**Ionisation energy and electron affinity for a set of sheets that contain tellurium**

Here we collect calculated values of the ionisation energy and electron affinity for 12 sheets that contain tellurium. Every value comes from HSEsol calculations run in VASP 6.6.1. The crystal structures had been relaxed beforehand with a different method, PBE.

| crystal | ionisation energy (eV) | electron affinity (eV) |
|---|---|---|
| ScIn3Bi2Sb2Te12 | 5.63 | 5.062 |
| Sc3SbTe6 | 5.97 | 4.877 |
| BiSb3Te2Se4 | 6.04 | 4.841 |
| Bi2Te3 | 5.91 | 4.596 |
| Sc2Te3 | 5.84 | 4.554 |
| ScSb3Te6 | 5.55 | 4.402 |
| GeBi2Te4 | 5.63 | 4.319 |
| GeSb2Te4 | 5.33 | 4.255 |
| PtTe2 | 5.21 | 4.079 |
| GaInTe2 | 5.85 | 3.879 |
| WMoTe4 | 5.19 | 3.693 |
| WMoTe2S2 | 5.37 | 3.632 |

The electron affinity and the ionisation energy tend to rise together: a larger electron affinity mostly goes with a higher ionisation energy. One case running against this is ScSb3Te6, whose electron affinity (4.402 eV) exceeds that of GaInTe2 (3.879 eV) while its ionisation energy (5.55 eV) is lower than that of GaInTe2 (5.85 eV). The mean electron affinity is 4.687 eV among the 5 crystals that contain antimony and 4.107 eV among those that do not.